A table of Poisson's ratio, band gap and longitudinal speed of sound for crystals that contain tellurium

We worked through 10 crystals that contain tellurium in VASP, computing the Poisson's ratio, band gap and longitudinal speed of sound of each with PBE, and the results went into the table below.

| crystal | structure | Poisson's ratio | band gap (eV) | longitudinal speed of sound (km/s) |
|---|---|---|---|---|
| AlAgTe2 | P-3m1 | 0.40 | 0.0 | 3.3 |
| Zn4TeSeO2 | P-42m | 0.35 | 0.0 | 4.4 |
| Cd2TeSe | P3m1 | 0.35 | 0.2 | 3.2 |
| ZnHg2Te3 | Imm2 | 0.32 | 0.0 | 2.9 |
| ZnCdTe2 | Pmc2_1 | 0.31 | 0.8 | 3.3 |
| Zn3CdTe2Se2 | Cmm2 | 0.30 | 0.6 | 3.7 |
| Zn2TeSe | R3m | 0.29 | 0.5 | 3.9 |
| ZnBe2CdTeSe3 | Pmm2 | 0.28 | 1.0 | 4.4 |
| TaTe4 | P4/mcc | 0.25 | 0.0 | 2.8 |
| TaNbTe8 | P422 | 0.24 | 0.0 | 2.9 |

Here longitudinal speed of sound did not follow Poisson's ratio in either direction in any clear way. The highest Poisson's ratio in the table belonged to AlAgTe2 (0.40), and the lowest Poisson's ratio belonged to TaNbTe8 (0.24).